Density and mean nearest-neighbour distance across crystals of space group P3m1 that contain sulfur

Here is a table of 10 crystals of space group P3m1 that contain sulfur with their density and mean nearest-neighbour distance, all calculated with PBEsol in VASP 6.6.1.

| crystal | density (g/cm³) | mean nearest-neighbour distance (Å) |
|---|---|---|
| Zn8TeS7 | 4.5 | 2.33 |
| NaCu4Se2S2 | 5.2 | 2.35 |
| InCuSeS | 5.3 | 2.38 |
| Zn4TeSe2S | 5.2 | 2.42 |
| Zn2Pb2SeS3 | 5.7 | 2.52 |
| Zn4Cd4Te5S3 | 5.5 | 2.55 |
| Cd2Hg2TeS3 | 6.5 | 2.57 |
| Hg6TeSeS4 | 7.7 | 2.58 |
| Hg6Te2SeS3 | 7.8 | 2.61 |
| Cd6Te3Se2S | 5.7 | 2.65 |

In most cases, a crystal whose mean nearest-neighbour distance is larger also has a density that is higher. Cd6Te3Se2S goes against this. Its mean nearest-neighbour distance is larger than that of Hg6TeSeS4 (2.65 Å against 2.58 Å), yet its density is lower (5.7 g/cm³ against 7.7 g/cm³).